Crystals of space group F-43m: calculated Young's modulus, density and bulk modulus

This table gives the Young's modulus, density and bulk modulus of 12 crystals of space group F-43m. Every value was computed with PBEsol using CP2K.

| crystal | Young's modulus (GPa) | density (g/cm³) | bulk modulus (GPa) |
|---|---|---|---|
| LaScAl4 | 109.81 | 4.0 | 75.3 |
| Li2InCd | 60.11 | 5.4 | 42.0 |
| Li2GaPt | 98.67 | 8.6 | 93.2 |
| Li2TlCd | 48.04 | 7.1 | 38.6 |
| SnSiO4 | 62.66 | 2.6 | 97.7 |
| TiSiO4 | 71.10 | 1.9 | 114.3 |
| LiCdPtSn | 75.70 | 10.1 | 94.1 |
| CaY4CdSe8 | 33.12 | 4.6 | 53.7 |
| Li2CdPt | 40.80 | 8.5 | 75.9 |
| Ge7Sn8C | 68.67 | 5.4 | 49.4 |
| LiCdPdSn | 70.78 | 8.1 | 80.4 |
| KBaNbPbO6 | 204.32 | 6.5 | 133.3 |

At 10.1 g/cm³, the density of LiCdPtSn is the highest listed. TiSiO4 sits at the other end with 1.9 g/cm³. No clear relation between Young's modulus and density appears in this table. Mean density: 9.1 g/cm³ for the 3 crystals that contain platinum, 5.1 g/cm³ for the others.